Point defects in crystals that contain niobium: distance to the site's neighbours and change in volume per atom

In this example, 11 point defects in crystals that contain niobium are compared. Their distance to the site's neighbours and change in volume per atom were calculated with r2SCAN, using GPAW 26.7.0.

| crystal | crystal structure | defect | mean distance to neighbours (Å) | change in volume (%) |
|---|---|---|---|---|
| Nb2SnC | P6_3/mmc | 25% O | 2.1580 | 0.435 |
| Nb3MoN4 | P-6m2 | 25% C | 2.1787 | 1.060 |
| HfNb5N6 | P-6m2 | 16.7% O | 2.2916 | 0.731 |
| TaNb3AsP3 | C2 | 16.7% Se | 2.6362 | 1.293 |
| TaNbCo3Ru3 | P-4m2 | 16.7% Ir | 2.6804 | 0.230 |
| NaNbS2 | P6_3/mmc | Li-doped, cell of 32 atoms | 2.7338 | -1.119 |
| NbSi2 | P6_422 | Hf-doped, cell of 27 atoms | 2.7453 | 1.056 |
| NbCo4Mo | F-43m | Ta-doped, cell of 24 atoms | 2.7753 | -0.034 |
| Ta2NbSi6 | C222 | 16.7% Al | 2.8738 | 2.044 |
| Nb4AlC3 | P6_3/mmc | 16.7% Ga | 3.0079 | -0.115 |
| Nb3Sn | Pm-3n | 16.7% Zr | 3.1273 | 2.832 |

- For Nb3Sn with 16.7% Zr, the change in volume per atom is largest in the table, at 2.832 %. For Li-doped NaNbS2, it is smallest, at -1.119 %.
- From these values, no clear connection between distance to the site's neighbours and change in volume per atom can be drawn.
- The distance to the site's neighbours of Li-doped NaNbS2 (2.7338 Å) is close to that of Hf-doped NbSi2 (2.7453 Å). Their change in volume per atom, however, differs clearly, with -1.119 % for Li-doped NaNbS2 against 1.056 % for Hf-doped NbSi2.